The table lists the surface energy and band gap of 8 films with (11-20) faces, calculated with r2SCAN in the unnamed code.

```
crystal	crystal structure	film	surface energy (J/m²)	band gap (eV)
Y2GaInN4(11-20)	R-3m	8.4 Å	1.87	1.13
AlGa2AsP2(11-20)	P3m1	7.9 Å	0.86	1.50
ZnAlPS(11-20)	R3m	9.6 Å	0.79	2.14
MgSiN2(11-20)	P3m1	7.7 Å	1.07	2.13
Si9Pb(11-20)	R3m	5.9 Å	1.14	0.15
Zn5Te4Se(11-20)	R3m	8.5 Å	0.30	2.24
AlInCu2O4(11-20)	P-3m1	7.8 Å	0.91	0.53
GaInAs2(11-20)	P3m1	8.3 Å	0.49	1.58
```

A larger band gap is, for the most part, accompanied by a lower surface energy. MgSiN2(11-20) and AlGa2AsP2(11-20) depart from this pattern. The band gap is larger for MgSiN2(11-20) (2.13 eV) than for AlGa2AsP2(11-20) (1.50 eV), yet the surface energy of MgSiN2(11-20), at 1.07 J/m², is higher than the 0.86 J/m² found for AlGa2AsP2(11-20). Of the crystals in the table, Y2GaInN4(11-20) has the highest surface energy, 1.87 J/m², and Zn5Te4Se(11-20) the lowest surface energy, 0.30 J/m².